Calculated distance to the site's neighbours and maximum gap near the Fermi level of bismuth-doped crystals that contain germanium

Calculations with r2SCAN in VASP give the distance to the site's neighbours and maximum gap near the Fermi level of 10 bismuth-doped crystals that contain germanium, collected in the table.

| crystal | crystal structure | defect | mean distance to neighbours (Å) | max. gap near the Fermi level (eV) |
|---|---|---|---|---|
| Si2Ge | C2/m | Bi-doped, cell of 24 atoms | 2.643 | 0.258 |
| SiGe3 | R3m | Bi-doped, cell of 28 atoms | 2.706 | 0.322 |
| Si7Ge | Amm2 | Bi-doped, cell of 32 atoms | 2.634 | 0.348 |
| Si4Ge5Sn | Cm | Bi-doped, cell of 30 atoms | 2.736 | 0.398 |
| GeSnSb4Te8 | – | Bi-doped, sheet, cell of 28 atoms | 3.107 | 0.472 |
| SiGe2 | I-4m2 | Bi-doped, cell of 30 atoms | 2.705 | 0.655 |
| Si3Ge3N8 | Imm2 | Bi-doped, cell of 28 atoms | 2.107 | 0.895 |
| Sr3GeO5 | P-43m | Bi-doped, cell of 36 atoms | 2.091 | 1.445 |
| Si3GeO8 | Cmmm | Bi-doped, cell of 48 atoms | 2.105 | 2.030 |
| ZrGeO4 | I4_1/a | Bi-doped, cell of 24 atoms | 2.097 | 2.281 |

At the extremes of distance to the site's neighbours lie Bi-doped GeSnSb4Te8, with 3.107 Å, and Bi-doped Sr3GeO5, with 2.091 Å. Crystals with a larger maximum gap near the Fermi level tend to have a smaller distance to the site's neighbours. The trend does not hold for Bi-doped GeSnSb4Te8 and Bi-doped Si2Ge. Although the maximum gap near the Fermi level of Bi-doped GeSnSb4Te8 is larger (0.472 eV versus 0.258 eV), its distance to the site's neighbours, 3.107 Å, is larger than that of Bi-doped Si2Ge, 2.643 Å. The comparison of Bi-doped SiGe2 with Bi-doped Si7Ge shows the same kind of deviation, as Bi-doped SiGe2 has a larger maximum gap near the Fermi level, 0.655 eV compared with 0.348 eV, and nevertheless a larger distance to the site's neighbours, 2.705 Å compared with 2.634 Å. Averaged over the 3 crystals that contain oxygen, the distance to the site's neighbours is 2.098 Å. The remaining crystals average 2.663 Å.